The table lists the gap between filled and empty levels and maximum shift of a host atom of 8 point defects in crystals that contain oxygen, calculated with PBEsol in VASP.

| crystal | crystal structure | defect | gap between filled and empty levels (eV) | max. shift of a host atom (Å) |
|---|---|---|---|---|
| Zr3HfO8 | P-42m | Hf-on-Zr antisite (site 2 of 2), cell of 24 atoms | 4.138 | 0.0 |
| Be4TeO7 | F-43m | O vacancy (4-fold site), cell of 47 atoms | 0.459 | 0.0 |
| TiMnO3 | R-3 | Ti-on-Mn antisite, cell of 40 atoms | 0.000 | 0.1 |
| Zr2HfTiO8 | I-4 | Ti interstitial, cell of 25 atoms | 0.382 | 0.2 |
| HfTiO4 | Pmc2_1 | Ti-on-Hf antisite, cell of 24 atoms | 2.670 | 0.3 |
| Al2GaInO6 | R3 | Al vacancy (site 1 of 2), cell of 39 atoms | 0.000 | 0.4 |
| Mn2In2O7 | Fd-3m | Mn vacancy, cell of 43 atoms | 0.000 | 0.5 |
| ZnHgSeSO8 | Pm | H interstitial, cell of 25 atoms | 0.000 | 0.6 |

The 3 crystals that contain hafnium have a mean gap between filled and empty levels of 2.397 eV, the others a mean of 0.092 eV. Crystals with a larger gap between filled and empty levels mostly have a smaller maximum shift of a host atom. The tendency does not hold for the Ti-on-Hf antisite in HfTiO4 and the Ti-on-Mn antisite in TiMnO3. Although the Ti-on-Hf antisite in HfTiO4 has a larger gap between filled and empty levels (2.670 eV against 0.000 eV), its maximum shift of a host atom of 0.3 Å is larger than the 0.1 Å of the Ti-on-Mn antisite in TiMnO3.